### Calculated density of states near the Fermi level and net spin moment per atom of films that contain aluminium

Listed: density of states near the Fermi level and net spin moment per atom of 12 films that contain aluminium, computed with HSE06 in the unnamed plane-wave code. The crystal structures had been relaxed with a different method, PBEsol, before these calculations.

```
crystal             crystal structure                     film  DOS within 0.2 eV of the Fermi level (states/eV per atom)  net moment per atom (μB)
Mn2Al3B10(10-11)                    –  10 Å, Mn at the surface                                                        0.1                      0.47
MnAl(101)                      P4/mmm                    8.5 Å                                                        0.4                      1.77
Mn5Al3Co10Si2(110)                  –  10 Å, Si at the surface                                                        0.4                      1.46
AlNi3(311)                 Cu3Au type                    5.3 Å                                                        0.3                      0.43
AlCo3Cu5(100)                       –   8 Å, Co at the surface                                                        0.3                      0.65
Mn5Al3Co10Sn2(110)                  –  10 Å, Sn at the surface                                                        0.3                      1.51
Al3Co3Cu3Ir(11-20)                  –   8 Å, Co at the surface                                                        0.3                      0.58
AlIn2Fe4(001)                       –  10 Å, In at the surface                                                        0.4                      1.54
MnAlCo2(110)                  Heusler                    4.0 Å                                                        0.4                      1.65
Al9Co8Ru2Ge(101)                    –  11 Å, Ge at the surface                                                        0.3                      0.32
Mn5Zn2Al3Co10(110)                  –  10 Å, Zn at the surface                                                        0.4                      1.53
Al4Co3Ni2Ru3(100)                P2/m                   18.2 Å                                                        0.3                      0.50
```

MnAl(101) has the largest net spin moment per atom in the table, at 1.77 μB. Al9Co8Ru2Ge(101) has the smallest, at 0.32 μB. A higher density of states near the Fermi level mostly goes with a larger net spin moment per atom here. Against this trend, the net spin moment per atom of Al9Co8Ru2Ge(101) (0.32 μB) is smaller than that of Mn2Al3B10(10-11) (0.47 μB), even though the density of states near the Fermi level of Al9Co8Ru2Ge(101) (0.3 states/eV per atom) is higher than that of Mn2Al3B10(10-11) (0.1 states/eV per atom). The mean net spin moment per atom is 1.40 μB for the 6 crystals that contain manganese and 0.67 μB for all others.